Crystals that contain selenium: calculated mean nearest-neighbour distance, bulk modulus and elastic constant C11

The table below lists the mean nearest-neighbour distance, bulk modulus and elastic constant C11 of 17 crystals that contain selenium, calculated with r2SCAN in VASP 6.6.1.

```
crystal             mean nearest-neighbour distance (Å)  bulk modulus (GPa)  C11 (GPa)
IrSbSe (P2_13)                                   2.5820              143.26        294
NdSe (rock salt)                                 3.0082               97.70        173
Bi2SeO2 (I4/mmm)                                 2.5164               86.81        167
YSe (rock salt)                                  2.8795               85.03        206
Be4CdSe3S2 (I-4m2)                               2.2286               79.29        147
HgAl2Se4 (spinel)                                2.5834               70.94         88
MgSe (rock salt)                                 2.7319               67.12        126
Al2AgAsSe2 (I-4m2)                               2.4656               64.20        111
WSe3 (P6/mmm)                                    2.4630               63.39        129
Ga2GeSe (I-42d)                                  2.4565               59.96         91
Sn3PbSe4 (Pm-3m)                                 3.0288               53.93        134
HgCdSe2 (R3m)                                    2.6656               50.74         75
MgSe (wurtzite)                                  2.5704               50.43         76
HgSe (zinc blende)                               2.6817               50.14         59
Mg3Hg2Se5 (I-4m2)                                2.6036               50.10         77
EuSe (rock salt)                                 3.0509               48.05        123
Sn2Te3Se (R-3m)                                  2.8741               27.43         44
```

The highest bulk modulus in the table belongs to IrSbSe (143.26 GPa), the lowest to Sn2Te3Se (27.43 GPa). The table shows a tendency for the bulk modulus to be higher in crystals whose elastic constant C11 is higher. The trend does not hold for Sn3PbSe4 and HgAl2Se4. Although the elastic constant C11 of Sn3PbSe4 is higher, at 134 GPa compared with 88 GPa, its bulk modulus is lower: 53.93 GPa against 70.94 GPa.